# Crystals of two elements: calculated mean nearest-neighbour distance, maximum atomic spin moment and density of states near the Fermi level

Calculated values of the mean nearest-neighbour distance, maximum atomic spin moment and density of states near the Fermi level are reported here for 7 crystals of two elements. All calculations were carried out in GPAW at the PBE level.

<table>
<tr><th>crystal</th><th>mean nearest-neighbour distance (Å)</th><th>max. spin moment of an atom (μB)</th><th>DOS within 0.2 eV of the Fermi level (states/eV per atom)</th></tr>
<tr><td>TiTe (rock salt)</td><td>2.85</td><td>0.945</td><td>1.788</td></tr>
<tr><td>MnSi (P2_13)</td><td>2.29</td><td>1.014</td><td>0.605</td></tr>
<tr><td>FeS (P4/nmm)</td><td>2.20</td><td>1.377</td><td>0.916</td></tr>
<tr><td>Co3Cu (Cu3Au type)</td><td>2.52</td><td>1.742</td><td>1.079</td></tr>
<tr><td>Co2Pd (CdI2 type)</td><td>2.50</td><td>1.839</td><td>0.880</td></tr>
<tr><td>MnGa (P4/mmm)</td><td>2.65</td><td>2.473</td><td>0.470</td></tr>
<tr><td>MnO (P4_2/mmc)</td><td>1.98</td><td>3.273</td><td>0.513</td></tr>
</table>

The lowest density of states near the Fermi level was calculated for MnGa and the highest for TiTe, with values of 0.470 states/eV per atom and 1.788 states/eV per atom respectively. A tendency is seen for the density of states near the Fermi level to fall as the maximum atomic spin moment rises: a larger maximum atomic spin moment mostly goes with a lower density of states near the Fermi level.

This tendency is not followed by Co3Cu and MnSi. Although Co3Cu has the larger maximum atomic spin moment (1.742 μB, compared with 1.014 μB for MnSi), its density of states near the Fermi level of 1.079 states/eV per atom is higher than the 0.605 states/eV per atom of MnSi. For the 3 entries that contain manganese, the mean density of states near the Fermi level comes to 0.529 states/eV per atom. The other entries give a mean of 1.166 states/eV per atom.